Calculated formation energy and band gap for crystals that contain scandium

This entry records formation energy and band gap for 12 crystals that contain scandium. None of the values are measured: each comes from a PBE calculation in VASP.

```
crystal	formation energy (eV/atom)	band gap (eV)
LaScSb2O6 (R3m)	-2.3602	3.386
Sc7GaN8 (C2/m)	-1.6528	0.218
ScPb2BiO6 (Amm2)	-1.5828	0.000
Y2ScAlN4 (P4mm)	-1.4570	0.271
ScAlN2 (P-4m2)	-1.3990	2.156
ScAlGaN3 (C2/c)	-0.9705	1.980
ScAlP2 (R-3m)	-0.8493	0.000
Sc2Co2N3Cl3 (P-6m2)	-0.5727	0.000
Sc3ZrHf2FeTe2 (Amm2)	-0.5627	0.000
LaScH6 (R-3m)	-0.4461	0.000
Sc2Zr2GaIn (P-6m2)	-0.2814	0.000
ScTaV4 (F-43m)	0.1167	0.000
```

On the whole, crystals with a larger band gap have a lower formation energy. The tendency is not without exceptions. Compare ScAlN2 and Sc7GaN8. Although ScAlN2 has the larger band gap (2.156 eV, with 0.218 eV for Sc7GaN8), its formation energy is higher, at -1.3990 eV/atom against -1.6528 eV/atom. Of the crystals listed, ScTaV4 has the highest formation energy, at 0.1167 eV/atom, whilst LaScSb2O6 has the lowest, at -2.3602 eV/atom.

Expect the PBE band gaps to fall short of measured values, as they usually do. A caution: some of these crystals exist only on paper, and calculations like these cannot show whether they can be made.